The table below lists the maximum zone-centre phonon frequency without LO shift, minimum optical phonon frequency and formation energy of 12 crystals that contain cobalt, calculated with MACE-MPA-0 in MACE.

```
crystal,structure,"max. phonon at Γ, no LO shift (cm⁻¹)",min. optical phonon at Γ (cm⁻¹),formation energy (eV/atom)
TiTaAl3Co3,R-3m,395.4,-67,-0.2185
Ti2Co3Ag,R-3m,336.5,-53,-0.0019
Co11Pd3,P3m1,259.3,31,0.0713
CoNi2Pt3Si3,P3m1,390.2,33,-0.3773
Ba3Co,Cmmm,109.7,39,0.3252
Fe5Co2Pd3,P4/mmm,229.2,60,-0.0145
Ta4Al7Co,Imm2,343.0,73,-0.2314
TaAlCoAg,F-43m,242.9,79,0.0426
MnFe2Co3Ni6,Pmm2,259.2,109,-0.0552
V13Co3,P4/mmm,264.8,122,-0.0921
Al2CoNi2,I4/mmm,310.4,149,-0.4927
MnCo2Pb,Heusler,191.5,172,0.2500
```

At 0.3252 eV/atom, the formation energy of Ba3Co is the highest listed, whereas that of Al2CoNi2, at −0.4927 eV/atom, is the lowest. On the whole, the formation energy runs against the maximum zone-centre phonon frequency without LO shift. Where the maximum zone-centre phonon frequency without LO shift is higher, the formation energy is usually lower. Compare TiTaAl3Co3 with Al2CoNi2. The former has the higher maximum zone-centre phonon frequency without LO shift, 395.4 cm⁻¹ against 310.4 cm⁻¹, but its formation energy is higher, −0.2185 eV/atom against −0.4927 eV/atom. Separating out the 3 crystals that contain nickel gives a mean formation energy of −0.3084 eV/atom for that group and 0.0145 eV/atom for the remainder. Imaginary phonon frequencies are written as negative numbers in this table, and any such entry means that the structure is not stable in this form.